Point defects in crystals that contain zirconium: substitution energy, change in volume per atom and density of states near the Fermi level

The table lists substitution energy, change in volume per atom and density of states near the Fermi level for 10 point defects in crystals that contain zirconium, calculated with PBEsol in VASP.

| crystal | crystal structure | defect | substitution energy (eV) | change in volume (%) | DOS within 0.4 eV of the Fermi level (states/eV per atom) |
|---|---|---|---|---|---|
| Zr3Tl | Pm-3n | Ga-doped, cell of 32 atoms | -0.57 | -0.9 | 0.98 |
| Zr4Ni2N | Fd-3m | Sn-doped, cell of 28 atoms | -0.41 | -0.5 | 0.93 |
| Zr2Cu | I4/mmm | Au-doped, cell of 27 atoms | -0.81 | 1.2 | 0.71 |
| ZrBeB | P-6m2 | Ti-doped, cell of 24 atoms | 0.44 | -1.9 | 0.44 |
| Zr2InN | P6_3/mmc | Mo-doped, cell of 32 atoms | 2.30 | -1.3 | 0.43 |
| ZrNb2CN2 | Immm | Sc-doped, cell of 30 atoms | -0.47 | -0.5 | 0.39 |
| ZrTi2N3 | P-3m1 | Hf-doped, cell of 24 atoms | -0.14 | -0.3 | 0.37 |
| ZrN | rock salt | Pb-doped, cell of 32 atoms | 7.12 | 2.6 | 0.31 |
| Zr2HfCN2 | P3m1 | Sn-doped, cell of 24 atoms | 6.07 | 2.0 | 0.30 |
| Zr2CN | R-3m | Ti-doped, cell of 28 atoms | 0.52 | -1.4 | 0.26 |

Of all crystals here, Pb-doped ZrN has the highest substitution energy and Au-doped Zr2Cu the lowest. Crystals with a higher density of states near the Fermi level mostly have a lower substitution energy. Compare Ti-doped ZrBeB and Sc-doped ZrNb2CN2: the density of states near the Fermi level is higher for Ti-doped ZrBeB (0.44 states/eV per atom, against 0.39 states/eV per atom), but the substitution energy is higher (0.44 eV, against -0.47 eV). All defects are neutral, and their energies are for atoms exchanged with the pure elements.